# Calculated density of states near the Fermi level, volume per atom and density for crystals that contain tungsten

For 11 crystals that contain tungsten I calculated the density of states near the Fermi level, volume per atom and density with PBEsol, using GPAW, and collected the results below. Mean atomic mass is listed for reference. It follows from the formula.

| crystal | structure | DOS within 0.2 eV of the Fermi level (states/eV per atom) | volume per atom (Å³) | density (g/cm³) | mean atomic mass (u) |
|---|---|---|---|---|---|
| TaWN | P3m1 | 0.571 | 12.645 | 16.6 | 126.3 |
| VW | Cmmm | 0.868 | 14.390 | 13.5 | 117.4 |
| CoWGe | P-62m | 1.096 | 13.190 | 13.2 | 105.1 |
| LiRu2W | Heusler | 0.714 | 13.366 | 12.2 | 98.2 |
| AlNiRuW | F-43m | 0.745 | 13.247 | 11.6 | 92.6 |
| AlW | Imma | 0.563 | 15.185 | 11.5 | 105.4 |
| Ti2W | Cmmm | 1.596 | 15.875 | 9.7 | 93.2 |
| NbW2Si4Ge2 | C2/m | 0.285 | 14.225 | 9.3 | 79.8 |
| RbW2O6 | Fm-3m | 0.145 | 12.988 | 7.8 | 61.0 |
| ZrTi2WSi4 | Pmmm | 0.621 | 15.006 | 6.7 | 60.4 |
| WMoN3F3 | Cm | 0.389 | 15.219 | 5.2 | 47.4 |

There is a rough trend. A higher density usually comes with a higher mean atomic mass. LiRu2W and AlW go against this. LiRu2W has the higher density of the two (12.2 g/cm³ against 11.5 g/cm³), yet its mean atomic mass is lower: 98.2 u against 105.4 u. Why is AlW less dense than LiRu2W when its atoms are heavier? They take up more room, 15.185 Å³ per atom compared with 13.366 Å³. Since density is the mean atomic mass divided by the volume per atom, that is enough to explain it. The highest density belongs to TaWN (16.6 g/cm³), the lowest to WMoN3F3 (5.2 g/cm³).